For 11 crystals that contain selenium, Poisson's ratio, Debye temperature and density were calculated with PBEsol, using VASP. The table gives the results. The formula alone gives the mean atomic mass. It is not an output of the calculations. Such calculations leave open whether all of these crystals can be made. Some of them exist only on paper.

| crystal | structure | Poisson's ratio | elastic Debye temperature (K) | mean atomic mass (u) | density (g/cm³) |
|---|---|---|---|---|---|
| Na7LiSe4 | P-43m | 0.265 | 264.3 | 40 | 2.68 |
| Ga4SeS3 | Pm | 0.267 | 202.0 | 57 | 4.14 |
| Zn2BeSeS2 | Imm2 | 0.283 | 385.9 | 47 | 4.26 |
| GaCd2AgSe2S2 | Fmm2 | 0.366 | 211.9 | 78 | 5.30 |
| Cd4Te2SeS | Pm | 0.366 | 169.1 | 102 | 5.60 |
| Cd2HgSeS2 | Imm2 | 0.372 | 186.0 | 95 | 6.02 |
| ZrSiSe | P4/nmm | 0.220 | 461.0 | 66 | 6.10 |
| Cd3HgTeSe3 | P3m1 | 0.370 | 161.0 | 113 | 6.28 |
| InCd2AuSe4 | I-42m | 0.392 | 158.4 | 107 | 6.39 |
| MgHg3Se4 | Pm | 0.376 | 153.7 | 118 | 6.91 |
| Pb3TeSeS | P3m1 | 0.263 | 204.2 | 143 | 8.20 |

Mostly, the Debye temperature is lower in crystals whose Poisson's ratio is higher. Zn2BeSeS2 and Pb3TeSeS go against this. Zn2BeSeS2 has the higher Poisson's ratio (0.283 against 0.263), yet its Debye temperature is higher: 385.9 K against 204.2 K. The same break shows for GaCd2AgSe2S2 against Ga4SeS3. With the higher Poisson's ratio, 0.366 against 0.267, GaCd2AgSe2S2 still has a Debye temperature that is higher, 211.9 K against 202.0 K. Of all entries, InCd2AuSe4 shows the highest Poisson's ratio (0.392) and ZrSiSe the lowest (0.220). Averaged over the 5 crystals that contain cadmium, the Poisson's ratio comes to 0.373. Over the others it comes to 0.279.